# Calculated gap between filled and empty levels, maximum atomic spin moment and substitution energy for point defects in crystals that contain zinc

We calculated gap between filled and empty levels, maximum atomic spin moment and substitution energy for 7 point defects in crystals that contain zinc with r2SCAN, running VASP 6.6.1. The values follow.

| crystal | crystal structure | defect | gap between filled and empty levels (eV) | max. spin moment of an atom (μB) | substitution energy (eV) |
|---|---|---|---|---|---|
| Zn3Al2S6 | R3 | As-doped, cell of 33 atoms | 1.1 | 0.372 | 2.51 |
| InGaZnO4 | R3m | N-doped, cell of 28 atoms | 0.0 | 0.448 | 5.30 |
| ZnAg2I4 | Pmn2_1 | Bi-doped, cell of 28 atoms | 1.0 | 0.388 | 1.92 |
| ZnS | P6_3mc | Co-doped, cell of 32 atoms | 1.7 | 2.445 | 1.04 |
| ZnGa2S4 | I-4 | Sb-doped, cell of 35 atoms | 0.7 | 0.262 | 3.89 |
| ZnSiN2 | Pna2_1 | Cu-doped, cell of 32 atoms | 0.3 | 0.558 | 2.25 |
| MgZnO2 | Pmc2_1 | Ag-doped, cell of 32 atoms | 0.2 | 0.336 | 6.76 |

Where the gap between filled and empty levels is larger, the substitution energy is mostly lower. As-doped Zn3Al2S6 and Bi-doped ZnAg2I4 go against this tendency. The gap between filled and empty levels of As-doped Zn3Al2S6 is 1.1 eV and that of Bi-doped ZnAg2I4 is 1.0 eV, but the substitution energy of As-doped Zn3Al2S6, 2.51 eV, is higher than that of Bi-doped ZnAg2I4, 1.92 eV.

Of all entries, Co-doped ZnS has the largest gap between filled and empty levels (1.7 eV) and N-doped InGaZnO4 the smallest (0.0 eV). The gap between filled and empty levels averages 1.2 eV among the 3 crystals that contain sulfur and 0.4 eV among the rest. Neutral defects only. Their energies are for atoms exchanged with the pure elements.